### Table of mean nearest-neighbour distance, Young's modulus and heat capacity at 300 K for crystals of space group P4_2/mnm

The table lists the mean nearest-neighbour distance, Young's modulus and heat capacity at 300 K of 8 crystals of space group P4_2/mnm. All values were calculated with PBEsol in VASP.

| crystal | mean nearest-neighbour distance (Å) | Young's modulus (GPa) | isobaric heat capacity at 300 K (J/(K·mol of atoms)) |
|---|---|---|---|
| MgO | 1.954 | 100.5 | 18.3 |
| InP | 2.527 | 56.9 | 22.7 |
| CdO | 2.166 | 38.5 | 21.3 |
| Ge | 2.456 | 86.2 | 23.3 |
| GaN | 1.916 | 227.1 | 18.0 |
| AlAs | 2.444 | 64.9 | 22.2 |
| AlN | 1.867 | 248.5 | 15.4 |
| GaP | 2.337 | 90.0 | 22.0 |

At one end of the Young's modulus column stands AlN with 248.5 GPa. At the other end stands CdO with 38.5 GPa. As a rule here, the mean nearest-neighbour distance is smaller in crystals whose Young's modulus is higher. Ge and CdO go against this. Although Ge has the higher Young's modulus of the two (86.2 GPa and 38.5 GPa), its mean nearest-neighbour distance of 2.456 Å is larger than the 2.166 Å of CdO.